Calculated defect formation energy, maximum shift of a host atom and maximum gap near the Fermi level of 8 point defects in crystals that contain copper are given below. Method: r2SCAN. Program: VASP 6.6.1.

| crystal | crystal structure | defect | defect formation energy (eV) | max. shift of a host atom (Å) | max. gap near the Fermi level (eV) |
|---|---|---|---|---|---|
| AlCuS2 | I-42d | S vacancy, cell of 31 atoms | 3.862 | 0.5 | 2.27 |
| GaInCu2O4 | P-3m1 | Cu interstitial, cell of 33 atoms | 2.891 | 0.4 | 0.47 |
| ZnCu2O4 | I4_1/a | Cu-on-Zn antisite, cell of 28 atoms | 1.926 | 0.2 | 0.36 |
| NaCuSe | P4/nmm | Na vacancy, cell of 23 atoms | 1.576 | 0.1 | 0.77 |
| Cu3AgO2 | R-3m | H interstitial, cell of 25 atoms | 0.891 | 0.4 | 0.71 |
| Cu3TeS3Cl | R3m | Cu vacancy, cell of 31 atoms | 0.661 | 0.1 | 1.11 |
| CuBiSeO | P4/nmm | Cu vacancy, cell of 31 atoms | 0.181 | 0.1 | 0.71 |
| Cu3N | ReO3 type | F interstitial, cell of 33 atoms | −2.383 | 0.0 | 0.26 |

Crystals with a larger maximum shift of a host atom mostly have a higher defect formation energy as well. Compare the H interstitial in Cu3AgO2 and the Cu-on-Zn antisite in ZnCu2O4: maximum shift of a host atom 0.4 Å against 0.2 Å, defect formation energy 0.891 eV against 1.926 eV. Here the larger maximum shift of a host atom comes with a defect formation energy that is lower. The S vacancy in AlCuS2 has the highest defect formation energy in the table (3.862 eV), the F interstitial in Cu3N the lowest (−2.383 eV). All defects are neutral, and their energies are for atom exchange with the pure elements.